Crystals that contain copper: formation energy and shear modulus

Calculated here with SevenNet-0 in SevenNet 0.13.0: formation energy and shear modulus of 11 crystals that contain copper, one row per crystal.

```
crystal     structure  formation energy (eV/atom)  shear modulus (GPa)
Al4CuIr          I422                       -0.52                 10.9
ZnCuSe2           R3m                       -0.39                 12.5
Al5Cu3Ag2        C2/m                       -0.15                 18.0
MgCd2Cu3P4      P-42m                       -0.06                 19.5
LiCuPd           Imma                       -0.26                 30.4
Ti3CrCu2S8       R-3m                       -1.05                 31.4
MgNiCu           P3m1                        0.07                 34.4
AlCo3Cu4         P3m1                        0.03                 41.3
Cu2AgPt          P2/m                       -0.01                 42.9
CoCu             R-3m                        0.13                 50.6
Fe2Ni5Cu         Pmmm                        0.02                 51.3
```

As a rule, though with exceptions, the shear modulus is higher in crystals whose formation energy is higher. Not every pair follows the tendency. The formation energy of Al5Cu3Ag2 is higher than that of Ti3CrCu2S8 (-0.15 eV/atom versus -1.05 eV/atom), while its shear modulus of 18.0 GPa is lower than the 31.4 GPa of Ti3CrCu2S8. A further pair goes against the trend as well. Compared with Cu2AgPt, MgNiCu has the higher formation energy, 0.07 eV/atom against -0.01 eV/atom, but its shear modulus, at 34.4 GPa, is lower than the 42.9 GPa of Cu2AgPt. Range of formation energy: from -1.05 eV/atom for Ti3CrCu2S8 up to 0.13 eV/atom for CoCu.